Crystals that contain indium: Young's modulus, formation energy, Debye temperature and band gap

For 14 crystals that contain indium, the Young's modulus, formation energy, Debye temperature and band gap given below were calculated at the PBE+D4 level using CP2K 2026.2. These results do not indicate whether each crystal can actually be prepared. Some of the crystals exist only in calculations.

| crystal | structure | Young's modulus (GPa) | formation energy (eV/atom) | elastic Debye temperature (K) | band gap (eV) |
|---|---|---|---|---|---|
| InN | rock salt | 254.82 | 0.13 | 494.3 | 0.0 |
| InP | rock salt | 106.71 | -0.04 | 321.9 | 0.0 |
| In2PN | Pmc2_1 | 94.98 | -0.03 | 309.5 | 0.0 |
| Al3InSb2As2 | Amm2 | 78.85 | -0.19 | 289.4 | 0.4 |
| In3AsP2 | Imm2 | 75.42 | -0.19 | 268.7 | 0.2 |
| In3AsP2 | I-4m2 | 75.36 | -0.19 | 268.6 | 0.2 |
| InAs | Immm | 74.00 | -0.07 | 237.1 | 0.0 |
| In4SbAsP2 | P-4m2 | 65.30 | -0.13 | 238.8 | 0.0 |
| In3SbAsP | Cm | 63.90 | -0.13 | 230.8 | 0.0 |
| In3SbP2 | P3m1 | 63.50 | -0.11 | 237.7 | 0.0 |
| InBi | Pmmn | 49.26 | 0.01 | 154.2 | 0.0 |
| NaCaIn3P4 | P-43m | 48.18 | -0.32 | 246.9 | 0.6 |
| BaInIO2 | Cmcm | 41.21 | -1.94 | 195.3 | 2.2 |
| NaSrIn3P4 | P-43m | 32.33 | -0.27 | 193.4 | 0.3 |

The highest Young's modulus in the table belongs to InN (254.82 GPa). The lowest belongs to NaSrIn3P4 (32.33 GPa). Young's modulus and Debye temperature broadly go together in this set, with a higher Young's modulus usually matched by a higher Debye temperature. InAs and NaCaIn3P4 run against this tendency. The Young's modulus of InAs is higher (74.00 GPa against 48.18 GPa), yet its Debye temperature is lower (237.1 K against 246.9 K).